This table holds density of states near the Fermi level and maximum shift of a host atom of 7 point defects in crystals that contain indium, each computed with PBEsol using Quantum ESPRESSO 7.5.

| crystal | crystal structure | defect | DOS within 0.4 eV of the Fermi level (states/eV per atom) | max. shift of a host atom (Å) |
|---|---|---|---|---|
| InPd2Sb | P4/mmm | Pd-on-In antisite, cell of 32 atoms | 0.4 | 0.2 |
| GaInAsN | P3m1 | As vacancy, cell of 35 atoms | 0.1 | 0.4 |
| Zr2InC | P6_3/mmc | Zr vacancy, cell of 31 atoms | 0.5 | 0.1 |
| InTe | rock salt | In-on-Te antisite, cell of 32 atoms | 0.4 | 0.1 |
| InN | rock salt | H interstitial, cell of 33 atoms | 0.1 | 0.2 |
| In2BP2N | P3m1 | O interstitial, cell of 25 atoms | 0.1 | 0.8 |
| ScIn3 | Cu3Au type | In-on-Sc antisite, cell of 32 atoms | 0.4 | 0.0 |

Of all entries, the O interstitial in In2BP2N has the largest maximum shift of a host atom at 0.8 Å, while the In-on-Sc antisite in ScIn3 has the smallest at 0.0 Å. In most cases a higher density of states near the Fermi level comes with a smaller maximum shift of a host atom. Not every pair follows this. For the Zr vacancy in Zr2InC the density of states near the Fermi level is 0.5 states/eV per atom, for the In-on-Sc antisite in ScIn3 it is 0.4 states/eV per atom, yet the maximum shift of a host atom of the Zr vacancy in Zr2InC, at 0.1 Å, is larger than the 0.0 Å of the In-on-Sc antisite in ScIn3. Mean maximum shift of a host atom: 0.5 Å for the 3 crystals that contain nitrogen, 0.1 Å for the rest.